## Results for crystals of space group P-6m2: density, volume per atom and formation energy

Listed below are the density, volume per atom and formation energy of 10 crystals of space group P-6m2. The numbers come from calculations with PET-OMat-S as the method and UPET as the code.

\begin{tabular}{lrrr}
\hline
crystal & density (g/cm³) & volume per atom (Å³) & formation energy (eV/atom) \\
\hline
MgVAsP & 4.4 & 17.0 & -0.421 \\
Ti2SiGe & 4.6 & 17.6 & -0.396 \\
Ti3SeS2 & 5.1 & 15.7 & -1.350 \\
Al6CuIr & 5.5 & 15.7 & -0.302 \\
ScTaS2 & 6.0 & 20.1 & -0.945 \\
ZrHfAl3C4 & 6.1 & 12.0 & -0.534 \\
In2NiCu2Ag & 8.9 & 16.2 & 0.101 \\
Cd2Ni6HgPb3 & 10.7 & 18.2 & 0.059 \\
Rh9Mo & 11.9 & 14.2 & -0.019 \\
NiPtRu2 & 13.9 & 13.6 & 0.150 \\
\hline
\end{tabular}

As a rule, where the formation energy is higher, the density is higher too. The formation energy of Ti2SiGe is higher than that of ScTaS2, -0.396 eV/atom compared with -0.945 eV/atom, and still its density is lower: 4.6 g/cm³ for Ti2SiGe, 6.0 g/cm³ for ScTaS2. If only the 3 crystals that contain nickel are taken, the mean density is 11.2 g/cm³. For the crystals that remain it is 6.2 g/cm³. No crystal here exceeds NiPtRu2 in density, which reaches 13.9 g/cm³, and none falls below MgVAsP, which comes to 4.4 g/cm³.